Density and volume per atom for a set of crystals of space group R3m that contain phosphorus

Table entries give the density and volume per atom for 17 crystals of space group R3m that contain phosphorus. These values come from PBEsol calculations carried out in VASP. The mean atomic mass requires no calculation of the crystal. It is fixed by the composition.

| crystal | density (g/cm³) | mean atomic mass (u) | volume per atom (Å³) |
|---|---|---|---|
| In5Sb3AsP | 5.5 | 105 | 31.434 |
| AlIn6Sb4P3 | 5.2 | 93 | 29.780 |
| Mg2PI | 2.9 | 52 | 29.665 |
| Ga4InSb4P | 5.4 | 91 | 27.998 |
| Ga2Sb2As3P | 5.1 | 80 | 26.252 |
| In4CdP4S | 4.8 | 73 | 25.317 |
| CdGeAsP | 5.0 | 73 | 24.199 |
| NaPTeSe | 4.6 | 65 | 23.661 |
| Hg2PF | 8.1 | 113 | 23.158 |
| Al7GaP8 | 2.6 | 32 | 20.427 |
| Al2Ga3P5 | 3.4 | 42 | 20.241 |
| Al8As4P3N | 3.2 | 39 | 20.034 |
| Al5B2As5P2 | 3.6 | 42 | 19.539 |
| Al7BP8 | 2.4 | 28 | 19.397 |
| ZnRuP2 | 5.2 | 57 | 18.401 |
| Al3B2P5 | 2.5 | 26 | 16.802 |
| GaB4P2N3 | 3.9 | 22 | 9.295 |

A higher mean atomic mass usually goes together with a higher density in this table. The tendency does not hold for Mg2PI and GaB4P2N3: Mg2PI has the higher mean atomic mass, 52 u against 22 u, but a lower density, 2.9 g/cm³ against 3.9 g/cm³. The density of Mg2PI is lower than that of GaB4P2N3 despite its heavier atoms. The explanation lies in the volume per atom. For Mg2PI it is 29.665 Å³, and for GaB4P2N3 it is 9.295 Å³. Density is the mean atomic mass divided by this volume, so the larger volume of Mg2PI accounts for the difference.